# Calculated minimum direct gaps of crystals that contain lead

We calculated the minimum direct gaps of 13 crystals that contain lead with HSE06 in VASP and give the results in the table. Structural relaxation was done first, with PBEsol, and the calculations here were run on the resulting structures. The mean atomic mass is not a calculated result. It follows directly from the formula.

```
crystal     structure  mean atomic mass (u)  minimum direct gap (eV)
Si14GePb        P-42m                  42.1                      0.5
ZrTi2Pb3O9       Pmm2                  63.5                      3.6
ZrTi2Pb3O9         Cm                  63.5                      3.9
CaSn3Pb2O9       P4mm                  63.6                      3.6
TiPbSO2          P4mm                  63.8                      2.2
BaSn2PbO6      P4/mmm                  67.8                      3.6
ScTaPb2O6        Pmm2                  73.6                      3.8
ZrHfPb2O6      P4/mmm                  78.0                      3.5
HfSnPb2O6        I4mm                  80.8                      3.8
ZrHf2Pb3O9     P4/mmm                  80.9                      3.5
Ta2Pb3O8           C2                  85.5                      4.2
BePb2SeS2        P3m1                  94.4                      1.5
RbKPb2I6       P4/mmm                 130.0                      1.8
```

The minimum direct gaps do not follow the mean atomic masses in any clear way in these data. The 10 crystals that contain oxygen have a mean minimum direct gap of 3.6 eV, the others one of 1.3 eV. Of the crystals in the table, Ta2Pb3O8 has the largest minimum direct gap, 4.2 eV, and Si14GePb the smallest, 0.5 eV.